I calculated the transverse speed of sound and Young's modulus of 6 crystals that contain sulfur with Stillinger-Weber in LAMMPS and list the results in the table below.

| crystal | structure | transverse speed of sound (km/s) | Young's modulus (GPa) |
|---|---|---|---|
| Cd4Te2SeS | Amm2 | 2.12 | 64.72 |
| Zn6Te5S | P31m | 2.14 | 66.90 |
| Cd4TeSe2S | Pm | 2.28 | 73.78 |
| Zn2Cd2TeSe2S | P2 | 2.39 | 79.68 |
| Cd2HgS3 | Imm2 | 2.47 | 89.09 |
| Zn5SeS4 | Imm2 | 2.55 | 75.47 |

A higher Young's modulus mostly goes along with a higher transverse speed of sound in this set. Compare Zn2Cd2TeSe2S and Zn5SeS4. The Young's modulus of Zn2Cd2TeSe2S is higher (79.68 GPa against 75.47 GPa), but its transverse speed of sound is lower (2.39 km/s against 2.55 km/s), contrary to the tendency. The Young's modulus ranges from 64.72 GPa for Cd4Te2SeS to 89.09 GPa for Cd2HgS3.